Crystals of the CdI2 type: densities of states near the Fermi level

For 6 crystals of the CdI2 type, the densities of states near the Fermi level were calculated with LDA. The calculations were done in VASP. The table shows the results. Before these calculations, all structures were relaxed with PBE. The mean atomic mass follows from the formula alone. No calculation was needed for it.

```
crystal	DOS within 0.2 eV of the Fermi level (states/eV per atom)	mean atomic mass (u)
MnFe2	1.454	55.54
Nb2C	0.497	65.94
CoSi2	0.552	38.37
BaSi2	0.336	64.50
Ti2O	0.374	37.24
NiTe2	0.575	104.63
```

The highest density of states near the Fermi level in the table belongs to MnFe2 (1.454 states/eV per atom). The lowest density of states near the Fermi level belongs to BaSi2 (0.336 states/eV per atom). In this table, the mean atomic mass and the density of states near the Fermi level are not clearly related.